The substitution energy and distance to the site's neighbours of silicon-doped crystals that contain phosphorus from calculation

We calculated the substitution energy and distance to the site's neighbours of 9 silicon-doped crystals that contain phosphorus with MACE-MPA-0+D3(BJ), using MACE 0.3.16, and collected the results in the table below.

| crystal | crystal structure | defect | substitution energy (eV) | mean distance to neighbours (Å) |
|---|---|---|---|---|
| GaBP2 | P3m1 | Si-doped, cell of 36 atoms | -0.2 | 2.21 |
| GeP | – | Si-doped, sheet, cell of 36 atoms | 0.6 | 2.38 |
| AlGa2In3P6 | P3m1 | Si-doped, cell of 36 atoms | 0.9 | 2.31 |
| Ga3In2As4P | R3m | Si-doped, cell of 30 atoms | 1.0 | 2.41 |
| Ga4Sb2AsP | Pm | Si-doped, cell of 32 atoms | 1.0 | 2.39 |
| AlGa2AsP2 | P3m1 | Si-doped, cell of 24 atoms | 1.2 | 2.36 |
| B3AsP2 | Pmm2 | Si-doped, cell of 24 atoms | 1.2 | 2.20 |
| Al2In2AsP3 | Pm | Si-doped, cell of 32 atoms | 1.4 | 2.47 |
| B6P | R-3m | Si-doped, cell of 28 atoms | 2.0 | 1.99 |

- The distance to the site's neighbours and the substitution energy did not follow each other in any evident way.
- The substitution energy of Si-doped GaBP2 (-0.2 eV) and that of Si-doped B3AsP2 (1.2 eV) differed clearly, although their distance to the site's neighbours was nearly the same, at 2.21 Å and 2.20 Å.
- Grouping the crystals showed a mean substitution energy of 0.8 eV for the 5 that contain gallium, against 1.3 eV for all others.

Defect energies were computed for neutral defects, taking the pure elements as the reservoir for exchanged atoms.